**Crystals that contain manganese: band gap on the k-point mesh and net spin moment per atom**

Listed below are 9 crystals that contain manganese with their band gap on the k-point mesh and net spin moment per atom. These are calculated values, obtained with r2SCAN in VASP. Before these calculations, the structures were relaxed with PBE+U. A gap below 0.1 eV counts as zero. The mean atomic mass is simply derived from the formula and is not a calculated result.

| crystal | structure | gap on the k-point mesh (eV) | mean atomic mass (u) | net moment per atom (μB) |
|---|---|---|---|---|
| MnAs2F12 | I-42d | 3.4 | 28.85 | 0.333 |
| Mn4ZnAlO8 | F-43m | 0.0 | 31.44 | 1.214 |
| KMn2Mo2O10 | C2/m | 0.0 | 33.39 | 0.467 |
| Ca3MnInO6 | C2/c | 0.9 | 35.09 | 0.364 |
| Nb2Mn2Fe2O9 | P-3c1 | 0.0 | 36.76 | 1.200 |
| NaMnSbO4 | P4_322 | 1.3 | 37.67 | 0.000 |
| Rb6Mn2O7 | P2_1/c | 1.1 | 48.98 | 0.000 |
| MnNiHg2F10 | P2_1/c | 0.8 | 50.34 | 0.357 |
| Mn2Fe2Bi2O9 | P2_1/c | 0.7 | 52.23 | 0.000 |

There is a general tendency for the band gap on the k-point mesh to be smaller where the net spin moment per atom is larger. For MnAs2F12 and Rb6Mn2O7 the tendency is reversed. The net spin moment per atom is 0.333 μB for MnAs2F12 and 0.000 μB for Rb6Mn2O7, while the band gap on the k-point mesh is 3.4 eV and 1.1 eV, so that the band gap on the k-point mesh of MnAs2F12 is larger despite its larger net spin moment per atom.